The table lists the elastic constant C13 and elastic constant C12 of 16 crystals that contain nitrogen, all calculated with MACE-MPA-0 in MACE 0.3.16.

```
crystal,C13 (GPa),C12 (GPa)
Cr2WMoN4 (P3m1),234.82,266
HfW3Mo2N6 (P-3m1),228.79,284
NbV4N5 (R-3m),218.98,206
VWN2 (P3m1),197.56,210
Hf5TiC2N4 (P-3m1),173.15,158
HfTiCrN3 (P3m1),166.30,168
NbSiN2 (P3m1),139.26,191
Ti6NO2 (P-31m),127.92,110
Ta5V5N12 (P321),115.39,161
TaAlN2 (P-3m1),101.01,172
YSc2InN4 (R-3m),90.08,111
LuY2N3 (P-3m1),73.96,77
YScIn2N4 (R-3m),67.81,95
Al3In2As3N2 (R3m),62.85,99
In6P5N (P31m),44.40,59
KYMgN2 (P-4m2),11.54,62
```

No crystal in the table exceeds HfW3Mo2N6 in elastic constant C12 (284 GPa), and none falls below In6P5N (59 GPa). On the whole, the elastic constant C13 is higher where the elastic constant C12 is higher.

An exception is TaAlN2: its elastic constant C12 is higher than that of Hf5TiC2N4 (172 GPa against 158 GPa), yet its elastic constant C13 is lower (101.01 GPa against 173.15 GPa). A further exception is Al3In2As3N2: its elastic constant C12 of 99 GPa is higher than the 77 GPa of LuY2N3, yet its elastic constant C13 of 62.85 GPa is lower than the 73.96 GPa of LuY2N3. A mean elastic constant C12 of 253 GPa is found for the 3 crystals that contain tungsten, and of 128 GPa for the rest.